For 7 films that contain lithium, the ionisation energy, minimum direct gap and electron affinity were calculated with PBE0@PBE, using GPAW 26.7.0. The results are collected in the table that follows. Before these calculations, the structures were relaxed with a different method, PBE.

| crystal | crystal structure | film | ionisation energy (eV) | minimum direct gap (eV) | electron affinity (eV) |
|---|---|---|---|---|---|
| LiBC(11-20) | P6_3/mmc | 8.2 Å | 5.21 | 2.5 | 2.79 |
| Li2AgBr3(010) | C2/m | 12.0 Å | 7.39 | 4.8 | 2.70 |
| Li2NbBiO6(11-20) | R-3 | 10.5 Å | 8.78 | 3.0 | 5.95 |
| Li2HfN2(10-11) | P-3m1 | 7.5 Å | 4.47 | 2.9 | 1.70 |
| LiZnP(110) | half-Heusler | 6.1 Å | 5.19 | 2.8 | 2.95 |
| LiInSe2(010) | Pna2_1 | 17.1 Å | 7.05 | 3.3 | 3.80 |
| LiPS3(110) | C2/m | 22.5 Å | 7.49 | 3.9 | 3.72 |

The ionisation energy ranges from 4.47 eV for Li2HfN2(10-11) to 8.78 eV for Li2NbBiO6(11-20). As a rule, though not without exceptions, the ionisation energy rises with the electron affinity. One departure from the rule concerns LiZnP(110) and Li2AgBr3(010). Although LiZnP(110) has the larger electron affinity (2.95 eV, compared with 2.70 eV), its ionisation energy of 5.19 eV is lower than the 7.39 eV of Li2AgBr3(010).